The table lists the defect formation energy and maximum shift of a host atom of 13 oxygen interstitials in crystals that contain sulfur. All values were calculated with rev-vdW-DF2 in VASP.

```
crystal       crystal structure                            defect  defect formation energy (eV)  max. shift of a host atom (Å)
NbReW2S8                   Pmm2  O interstitial, cell of 25 atoms                          0.82                          0.113
PtSnSe2S2                  P3m1  O interstitial, cell of 25 atoms                         −0.95                          0.206
TaPtSnS6                   P3m1  O interstitial, cell of 37 atoms                         −0.72                          0.293
WS2                    P6_3/mmc  O interstitial, cell of 25 atoms                         −0.06                          0.293
MoS2                   P6_3/mmc  O interstitial, cell of 25 atoms                         −0.20                          0.294
PtSeS                      P3m1  O interstitial, cell of 37 atoms                         −0.10                          0.350
PtSnSe3S                     Pm  O interstitial, cell of 25 atoms                         −0.87                          0.383
PdSeS                    Pca2_1  O interstitial, cell of 25 atoms                         −0.01                          0.456
TiSnSeS3                   P3m1  O interstitial, cell of 37 atoms                         −1.19                          0.709
ZrHfSn2Se4S4               P3m1  O interstitial, cell of 37 atoms                         −1.30                          0.722
ZrHfS4                    P-3m1  O interstitial, cell of 25 atoms                         −1.45                          0.908
Zr2HfS6                   P-3m1  O interstitial, cell of 37 atoms                         −1.37                          0.941
Mo4Te5S3                   P3m1  O interstitial, cell of 37 atoms                         −1.25                          1.662
```

Where the maximum shift of a host atom was larger, the defect formation energy was mostly lower. Not every pair followed it. The O interstitial in PdSeS had a larger maximum shift of a host atom than the O interstitial in PtSnSe2S2 (0.456 Å against 0.206 Å), but a defect formation energy of −0.01 eV, which was higher than the −0.95 eV of the O interstitial in PtSnSe2S2. The defect formation energy was highest for the O interstitial in NbReW2S8 and lowest for the O interstitial in ZrHfS4, with values of 0.82 eV and −1.45 eV. The mean defect formation energy was −1.37 eV for the 3 crystals that contain zirconium and −0.45 eV for the rest. Defect energies were computed for neutral defects, with atoms exchanged with the pure elements.